Point defects in crystals that contain indium: defect formation energy and outward shift of the neighbours

For 10 point defects in crystals that contain indium, I give the defect formation energy and outward shift of the neighbours below. These are calculated values, obtained with PET-OMat-S+D3(BJ) as implemented in UPET.

```
crystal     crystal structure                                              defect  defect formation energy (eV)  mean outward shift of neighbours (Å)
GaIn2Sb2As                 Pm          In vacancy (site 2 of 4), cell of 23 atoms                          2.14                                -0.424
GaInTe2                 P-6m2  Ga-on-Te antisite (next to 3 In), cell of 32 atoms                          2.12                                -0.323
In2CdTe4                  I-4                 In-on-Cd antisite, cell of 35 atoms                          0.19                                -0.012
GaInCu2O4                Pmma                        Ga vacancy, cell of 31 atoms                          6.70                                 0.203
Al5InN6                  P3m1                 Al-on-In antisite, cell of 48 atoms                         -3.80                                -0.194
GaInAs2                  P3m1                 Ga-on-In antisite, cell of 36 atoms                         -0.32                                -0.132
InP                  wurtzite                         P vacancy, cell of 35 atoms                          1.86                                -0.174
GaInO3                    R3c                 In-on-Ga antisite, cell of 40 atoms                          0.86                                 0.115
Ga3InSe2S2               P3m1                 Ga-on-In antisite, cell of 32 atoms                         -0.29                                -0.148
Al2GaInO6                  R3                 Al-on-In antisite, cell of 40 atoms                         -3.44                                -0.171
```

The highest defect formation energy in the table belongs to the Ga vacancy in GaInCu2O4, at 6.70 eV, and the lowest to the Al-on-In antisite in Al5InN6, at -3.80 eV. There is no evident trend connecting the defect formation energy with the outward shift of the neighbours in these data. The defects carry no charge, and atoms are exchanged with the pure elements in the energies given.